Below you will find 8 crystals that contain nitrogen, together with their minimum direct gap, minimum optical phonon frequency and formation energy. These numbers were calculated using the unnamed plane-wave code and r2SCAN.

```
crystal	minimum direct gap (eV)	min. optical phonon at Γ (cm⁻¹)	formation energy (eV/atom)
Y2ScInN4 (Cm)	1.7	110.0	-1.4747
MgHfN2 (P3m1)	3.7	142.5	-1.5705
HfZnN2 (P3m1)	2.9	89.2	-1.1726
ScIn3N4 (P-43m)	1.4	118.2	-0.5219
ZnCd2C3N6 (C2/m)	2.8	85.0	-0.0654
GaAlN2 (P4/mmm)	2.9	234.2	-0.7846
ZrSiN2O (P2_1)	3.7	118.7	-1.9518
Sr6SeCN2 (P4/mmm)	0.3	-161.5	-0.5185
```

As a rule, crystals with a higher formation energy have a smaller minimum direct gap, though there are exceptions. Compared with ScIn3N4, ZnCd2C3N6 has the higher formation energy (-0.0654 eV/atom against -0.5219 eV/atom), yet its minimum direct gap of 2.8 eV is larger than the 1.4 eV of ScIn3N4. The formation energy ranges from -1.9518 eV/atom for ZrSiN2O up to -0.0654 eV/atom for ZnCd2C3N6. In the table of phonon frequencies, a negative value stands for an imaginary frequency. An imaginary frequency tells us that the structure is not stable in this form.